We compute the elastic constant C12, volume per atom, elastic constant C13 and formation energy of 9 crystals that contain platinum with PBE, using VASP, and collect the results in the table.

\begin{tabular}{lrrrrr}
\hline
crystal & structure & C12 (GPa) & volume per atom (Å³) & C13 (GPa) & formation energy (eV/atom) \\
\hline
LaPt2Sn & P4/mmm & 90.07 & 21.880 & 82.4 & -0.744 \\
Fe2Co2NiPt & P4/mmm & 187.73 & 12.200 & 170.0 & -0.020 \\
Rb2PtSi2 & P-3m1 & 11.04 & 41.888 & 1.6 & -0.053 \\
FePt & P4/mmm & 78.02 & 13.986 & 153.4 & -0.232 \\
CsRbPtBr3Cl3 & R3m & 5.87 & 33.826 & 5.4 & -1.208 \\
CsKPtBr3Cl3 & R3m & 5.64 & 33.127 & 4.6 & -1.190 \\
Sr3CaPtO6 & R-3c & 67.44 & 14.726 & 60.3 & -2.334 \\
Pt4Ru & I4/mmm & 158.09 & 15.227 & 204.3 & -0.012 \\
Fe2Ni9Pt & P-3m1 & 136.17 & 11.505 & 114.4 & -0.071 \\
\hline
\end{tabular}

The table places Fe2Co2NiPt at the top in elastic constant C12, with 187.73 GPa, and CsKPtBr3Cl3 at the bottom, with 5.64 GPa. A higher elastic constant C13 tends to go with a higher elastic constant C12 in this set. FePt and LaPt2Sn run against this tendency: FePt has the higher elastic constant C13 of the two (153.4 GPa against 82.4 GPa), yet its elastic constant C12, 78.02 GPa, is lower than that of LaPt2Sn, 90.07 GPa. Averaged over the 3 crystals that contain iron, the elastic constant C12 comes to 133.97 GPa, against 56.36 GPa for the rest.